### Table of density and lattice parameter a for crystals of space group I4/mmm that contain nitrogen

The table lists 12 crystals of space group I4/mmm that contain nitrogen. For each one it gives the density and lattice parameter a. All values were calculated with LDA in SIESTA.

```
crystal,density (g/cm³),a (Å)
MgN2,3.0,3.228
Hf2Ru3N5,11.9,3.054
Ti3C2N,5.3,2.999
Hf3C2N,13.6,3.210
Ba2ZnN2,5.8,4.072
Ti3Nb2N5,6.8,3.019
Zr3C2N,7.0,3.260
MoN,8.2,2.827
ZnPb2N2,9.8,3.799
Hf2W3N5,15.6,3.076
Mo4N3,9.5,4.222
Zr3Hf2N5,10.2,3.186
```

Density and lattice parameter a seem unrelated in this set of crystals. Neither follows the other in a clear way. The lattice parameter a is largest for Mo4N3 (4.222 Å) and smallest for MoN (2.827 Å).